Below are the maximum gap near the Fermi level, substitution energy, change in volume per atom and distance to the site's neighbours of 8 boron-doped crystals. They were calculated with r2SCAN. The program was the unnamed code.

| crystal | crystal structure | defect | max. gap near the Fermi level (eV) | substitution energy (eV) | change in volume (%) | mean distance to neighbours (Å) |
|---|---|---|---|---|---|---|
| GeN2 | Pa-3 | B-doped, cell of 24 atoms | 1.74 | 1.9 | 3.1 | 1.41 |
| LiTaO3 | R3c | B-doped, cell of 40 atoms | 4.06 | 4.5 | −1.1 | 2.15 |
| InP | zinc blende | B-doped, cell of 32 atoms | 1.05 | 1.5 | −4.5 | 2.07 |
| SiGeO4 | Cmmm | B-doped, cell of 48 atoms | 3.94 | 5.8 | 0.8 | 1.97 |
| Mg2SiO4 | P-3m1 | B-doped, cell of 42 atoms | 5.11 | 4.2 | −1.4 | 1.49 |
| Sc2Ge2O7 | C2/m | B-doped, cell of 33 atoms | 3.49 | 1.0 | −3.2 | 1.49 |
| Ag2GeS3 | Cmc2_1 | B-doped, cell of 36 atoms | 0.99 | 0.6 | −3.8 | 1.95 |
| Cu2SiS3 | Cc | B-doped, cell of 36 atoms | 1.77 | 0.9 | −2.1 | 1.97 |

In most cases, the crystal with the higher substitution energy also has the larger maximum gap near the Fermi level. Compare B-doped GeN2 with B-doped Sc2Ge2O7. The substitution energy is higher for B-doped GeN2 (1.9 eV against 1.0 eV). The maximum gap near the Fermi level is smaller for B-doped GeN2 (1.74 eV against 3.49 eV). This runs against the tendency. The largest maximum gap near the Fermi level belongs to B-doped Mg2SiO4. The smallest maximum gap near the Fermi level belongs to B-doped Ag2GeS3.